Computed density of states near the Fermi level, density and lattice parameter a of some crystals of space group R3m that contain carbon

Using SIESTA, the density of states near the Fermi level, density and lattice parameter a of 9 crystals of space group R3m that contain carbon were calculated with vdW-DF-cx. The results are set out in the table below. Unlike the other columns, the mean atomic mass was not calculated but taken from the formula.

```
crystal    DOS within 0.2 eV of the Fermi level (states/eV per atom)  density (g/cm³)   a (Å)  mean atomic mass (u)
Si3GeSnC3                                                       0.25            4.533  3.1052                    39
TaSi3SnC3                                                       0.42            6.484  3.0984                    52
SnB4C2                                                          0.17            4.651  2.7886                    27
Al4SnC2                                                         0.23            3.791  3.2692                    36
TaSiC2                                                          0.38            7.810  3.2090                    58
In4SnC2                                                         0.30            6.564  3.5983                    86
Si3SnPbC3                                                       0.23            6.055  3.1482                    56
SiSn3C                                                          0.23            5.583  3.7178                    79
HfSi3SnC3                                                       0.29            6.227  3.1300                    52
```

The highest density in the table belongs to TaSiC2, at 7.810 g/cm³, and the lowest to Al4SnC2, at 3.791 g/cm³. On the whole, the density is higher where the density of states near the Fermi level is higher, though the tendency is not without exceptions. An exception is Si3GeSnC3: its density of states near the Fermi level is higher than that of Si3SnPbC3 (0.25 states/eV per atom against 0.23 states/eV per atom), yet its density is lower (4.533 g/cm³ against 6.055 g/cm³). Dividing the table into the 6 crystals that contain silicon and those that do not gives mean density values of 6.115 g/cm³ and 5.002 g/cm³ respectively.

It should be borne in mind that such calculations say nothing about whether each of these crystals can be prepared. Some are known only on paper.